The table lists the gap between filled and empty levels and maximum atomic spin moment of 15 point defects in crystals that contain oxygen. All values were calculated with PBEsol+U in VASP. Geometry relaxation was done separately, using PBE.

| crystal | crystal structure | defect | gap between filled and empty levels (eV) | max. spin moment of an atom (μB) |
|---|---|---|---|---|
| CaCu2O2 | I4_1/amd | 12.5% N | 0.000 | 0.17 |
| SrHfO3 | I4/mcm | V-doped, cell of 40 atoms | 0.000 | 1.07 |
| NbFeO4 | Cmmm | F-doped, cell of 36 atoms | 0.000 | 4.29 |
| FeBO3 | R-3c | Zn-doped, cell of 40 atoms | 0.000 | 4.27 |
| VS2O8 | R3 | Li interstitial, cell of 34 atoms | 0.000 | 1.68 |
| MgZnO2 | Cmmm | Mg vacancy, cell of 31 atoms | 0.000 | 0.34 |
| ZnCdO2 | Cm | 25% Mn, +3% biaxial strain in the (10-10) plane | 0.000 | 4.54 |
| TiMn2SnO6 | R3 | Bi-doped, cell of 40 atoms | 0.131 | 4.63 |
| BiFeO3 | R3c | Sn-doped, cell of 30 atoms | 0.287 | 4.19 |
| Zn5CdO6 | P3m1 | Cu-doped, cell of 36 atoms | 0.379 | 0.81 |
| TiV2MoO10 | P4mm | 10% Cl | 1.071 | 0.83 |
| FeH4Cl2O2 | C2/m | Cl vacancy, cell of 35 atoms | 1.185 | 3.78 |
| HfTi3O8 | Cmmm | V-doped, cell of 24 atoms | 1.288 | 0.99 |
| Mg4CdO5 | I4/m | Cu-doped, cell of 40 atoms | 1.567 | 0.72 |
| PbTiO3 | I4/m | 25% V | 1.932 | 1.03 |

Split the table by whether the crystals contain titanium. The 4 that do have a mean gap between filled and empty levels of 1.105 eV. The others have 0.311 eV. The gap between filled and empty levels and the maximum atomic spin moment show no clear relation in this table.